## Calculated band gap and volume per atom of crystals that contain lithium

This table gives the band gap and volume per atom of 12 crystals that contain lithium. The figures were calculated, using PBE+D3(BJ) within VASP 6.6.1.

```
crystal               structure  band gap (eV)  volume per atom (Å³)
LiC12                    P6/mmm           0.00                   8.6
LiV3Se6                   P-3m1           0.00                  17.7
LiRu3S6                   P-3m1           0.00                  15.8
LiInBiSb7Te14                Pm           0.00                  30.7
LiVNCl                    P-6m2           0.00                  11.3
LiInNCl                     R3m           1.07                  15.4
LiInCl4                    R-3m           2.05                  22.4
Li3AuH4O4                    Cm           2.06                   8.9
LiBiCl4                    C2/m           2.84                  25.6
Li4H4SeSO10                  P1           4.25                  10.6
NaLiH8C6N6O8                 P1           4.58                   9.5
LiMgF3         cubic perovskite           5.96                  11.6
```

We find no clear pattern linking the volume per atom to the band gap in this set. Compare LiInCl4 and Li3AuH4O4: their band gaps are almost equal, at 2.05 eV and 2.06 eV, whereas their volumes per atom differ markedly, at 22.4 Å³ and 8.9 Å³.

Calculations of this kind do not show whether all of these crystals can actually be made, and some of them exist only on paper.